**Calculated maximum atomic spin moment and density of states near the Fermi level: point defects in crystals that contain cobalt**

For 6 point defects in crystals that contain cobalt, we calculated the maximum atomic spin moment and density of states near the Fermi level with SOGGA, using VASP 6.6.1. The results are collected in the table. Before these calculations, the structures had been relaxed with another method, r2SCAN.

| crystal | crystal structure | defect | max. spin moment of an atom (μB) | DOS within 0.4 eV of the Fermi level (states/eV per atom) |
|---|---|---|---|---|
| Mn2GaCo | F-43m | Ge-doped, cell of 32 atoms | 3.14 | 1.08 |
| MnCo2Ge | Heusler | Re-doped, cell of 32 atoms | 3.10 | 0.46 |
| Fe3Co5Pd2 | P3m1 | 16.7% Al | 2.72 | 1.18 |
| Al5Co4Pt | P4/mmm | Co-on-Al antisite (site 3 of 3), cell of 40 atoms | 1.66 | 0.55 |
| Co | hcp | As-doped, cell of 36 atoms | 1.65 | 1.00 |
| In2CoAu2 | P3m1 | Ga-doped, cell of 30 atoms | 1.19 | 0.79 |

Of all crystals in the table, Ge-doped Mn2GaCo has the largest maximum atomic spin moment (3.14 μB), and Ga-doped In2CoAu2 has the smallest maximum atomic spin moment (1.19 μB). No clear connection between the density of states near the Fermi level and the maximum atomic spin moment can be seen in this table.